Using VASP 6.6.1 at the PBE+D3(BJ) level, we calculated the maximum zone-centre phonon frequency without LO shift and effective hole mass of 6 crystals of space group R3m that contain bromine. The values are listed below.

| crystal | max. phonon at Γ, no LO shift (cm⁻¹) | hole mass (mₑ) |
|---|---|---|
| Al2PBr | 482.4 | 0.42 |
| AuBiAsBr | 272.9 | 0.52 |
| Ga2PBr | 383.9 | 0.57 |
| In2PBr | 328.1 | 0.69 |
| Zr2BrN2Cl | 603.9 | 0.98 |
| MoAsBr | 307.8 | 1.15 |

In this table there is no clear relation between the effective hole mass and the maximum zone-centre phonon frequency without LO shift. Of the crystals in the table, MoAsBr has the largest effective hole mass (1.15 mₑ) and Al2PBr the smallest effective hole mass (0.42 mₑ). The effective hole mass increases steadily along the series Al2PBr 0.42 mₑ, Ga2PBr 0.57 mₑ, In2PBr 0.69 mₑ, in which a single element is replaced by the next one down its group. Of the crystals in the table, 3 contain phosphorus. Their mean effective hole mass is 0.56 mₑ, whereas that of the rest is 0.88 mₑ.